### Computed formation energy and maximum zone-centre phonon frequency without LO shift, crystals that contain lithium

The table below gives calculated formation energy and maximum zone-centre phonon frequency without LO shift for 16 crystals that contain lithium, obtained with MACE-MPA-0 as implemented in MACE 0.3.16.

```
crystal        structure  formation energy (eV/atom)  max. phonon at Γ, no LO shift (cm⁻¹)
NaLiSc2Hf4O12         Pm                     -3.4100                                 766.2
LiHf2AlO6           Pmm2                     -3.0597                                 824.2
SrLiNb2O6           Cmmm                     -2.7320                                 642.4
RbLiTa2O6            R32                     -2.7148                                 891.7
LiNbO3              R-3c                     -2.6069                                 853.6
LiZr2AsO6         P4/mmm                     -2.1696                                 774.6
Li2Mg2Pb2O5        P-3m1                     -1.8148                                 538.0
Li5BiO             F-43m                     -0.8686                                 751.4
Li5MoAs2N         P4/mmm                     -0.4576                                 622.4
LiInAgPd           F-43m                     -0.3971                                 302.5
Li2LaGa          Heusler                     -0.2703                                 303.4
Li4HgRh2Pb           R3m                     -0.2694                                 356.9
LiAg           CsCl type                     -0.2262                                 297.9
LiZnGa2             P2/m                     -0.1602                                 343.5
LiGePb          P6_3/mmc                     -0.0374                                 246.9
LiAgB2C2           P-3m1                     -0.0077                                 684.0
```

Of the crystals listed, LiGePb has the lowest maximum zone-centre phonon frequency without LO shift (246.9 cm⁻¹) and RbLiTa2O6 the highest (891.7 cm⁻¹). There is a broad tendency for a higher formation energy to go with a lower maximum zone-centre phonon frequency without LO shift. LiAgB2C2 and LiInAgPd go against this tendency. The formation energy of LiAgB2C2 is higher (-0.0077 eV/atom compared with -0.3971 eV/atom), but its maximum zone-centre phonon frequency without LO shift, at 684.0 cm⁻¹, is higher than the 302.5 cm⁻¹ of LiInAgPd. The same holds for RbLiTa2O6 compared with NaLiSc2Hf4O12: although the formation energy of RbLiTa2O6 (-2.7148 eV/atom) is higher than that of NaLiSc2Hf4O12 (-3.4100 eV/atom), the maximum zone-centre phonon frequency without LO shift of RbLiTa2O6 is higher, at 891.7 cm⁻¹ against 766.2 cm⁻¹. The mean maximum zone-centre phonon frequency without LO shift is 755.3 cm⁻¹ for the 8 crystals that contain oxygen and 394.7 cm⁻¹ for those that do not.